We ran r2SCAN+rVV10 calculations in the unnamed plane-wave code for 13 crystals of two elements, and the table shows the resulting density, Poisson's ratio and Young's modulus.

```
crystal            density (g/cm³)  Poisson's ratio  Young's modulus (GPa)
TaSe2 (Pa-3)                   8.8            0.341                    112
PbCl2 (P3m1)                   5.1            0.324                     20
GaP (P6_3/mmc)                 3.4            0.303                     51
HfTe5 (Cmcm)                   6.7            0.292                     31
CoCl2 (R-3m)                   3.5            0.281                     37
HgSe (P3_221)                  8.9            0.267                     36
Al2S3 (R-3c)                   2.9            0.265                    153
MoTe2 (CdI2 type)              7.5            0.246                     58
MoSe3 (Cmcm)                   5.7            0.233                     63
TaSe2 (CdI2 type)              8.5            0.216                     73
SiGe3 (P-4m2)                  4.7            0.203                    143
MoO3 (Pnma)                    4.8            0.182                    116
BAs (zinc blende)              5.2            0.136                    313
```

The Poisson's ratio spans from 0.136 for BAs up to 0.341 for TaSe2 (Pa-3). On the whole, Young's modulus and Poisson's ratio move in opposite directions here: a higher Young's modulus usually comes with a lower Poisson's ratio. The trend does not hold for TaSe2 (Pa-3) and HgSe. TaSe2 (Pa-3) has a higher Young's modulus than HgSe (112 GPa and 36 GPa). Its Poisson's ratio of 0.341 is still higher than the 0.267 of HgSe.